The table below lists the ionisation energy and electron affinity of 18 films with (11-20) faces, calculated with LDA in CP2K 2026.2. Geometries come from an earlier relaxation with PBE.

<table>
<tr><th>crystal</th><th>crystal structure</th><th>film</th><th>ionisation energy (eV)</th><th>electron affinity (eV)</th></tr>
<tr><td>Cs6IClO2(11-20)</td><td>P-6m2</td><td>12.2 Å</td><td>2.272</td><td>1.426</td></tr>
<tr><td>CaAl2SiPb(11-20)</td><td>P3m1</td><td>8.7 Å</td><td>3.914</td><td>3.679</td></tr>
<tr><td>CaAl2Si2(11-20)</td><td>P-3m1</td><td>8.3 Å</td><td>4.041</td><td>3.639</td></tr>
<tr><td>Ge3C(11-20)</td><td>P3m1</td><td>7.3 Å</td><td>4.348</td><td>4.233</td></tr>
<tr><td>Si2GeC(11-20)</td><td>P3m1</td><td>7.0 Å</td><td>4.578</td><td>4.543</td></tr>
<tr><td>Si5Pb3(11-20)</td><td>R3m</td><td>4.3 Å</td><td>4.602</td><td>4.511</td></tr>
<tr><td>GaAlN2(11-20)</td><td>R-3m</td><td>8.9 Å</td><td>5.014</td><td>4.625</td></tr>
<tr><td>In5As4N(11-20)</td><td>R3m</td><td>8.5 Å</td><td>5.155</td><td>4.596</td></tr>
<tr><td>Al2GaIn2As5(11-20)</td><td>R3m</td><td>8.4 Å</td><td>5.199</td><td>4.083</td></tr>
<tr><td>Al2SbP(11-20)</td><td>R3m</td><td>6.2 Å</td><td>5.228</td><td>5.188</td></tr>
<tr><td>CdGeN2(11-20)</td><td>R3m</td><td>10.0 Å</td><td>5.432</td><td>5.344</td></tr>
<tr><td>MgZnCdO3(11-20)</td><td>P3m1</td><td>9.4 Å</td><td>5.458</td><td>4.762</td></tr>
<tr><td>ScZnInO4(11-20)</td><td>R3m</td><td>8.6 Å</td><td>5.768</td><td>4.146</td></tr>
<tr><td>Al2AsP(11-20)</td><td>R3m</td><td>4.0 Å</td><td>5.970</td><td>3.881</td></tr>
<tr><td>MgZnSe2(11-20)</td><td>R3m</td><td>12.4 Å</td><td>6.005</td><td>4.176</td></tr>
<tr><td>ZnCdHgS3(11-20)</td><td>P3m1</td><td>8.2 Å</td><td>6.011</td><td>4.699</td></tr>
<tr><td>MgZnSeS(11-20)</td><td>P3m1</td><td>6.0 Å</td><td>6.192</td><td>3.698</td></tr>
<tr><td>MgCdSe2(11-20)</td><td>P3m1</td><td>4.3 Å</td><td>6.352</td><td>3.815</td></tr>
</table>

Among these crystals, the largest electron affinity belongs to CdGeN2(11-20), at 5.344 eV, and the smallest to Cs6IClO2(11-20), at 1.426 eV. Sorting the entries by ionisation energy gives no recognizable pattern in the electron affinity.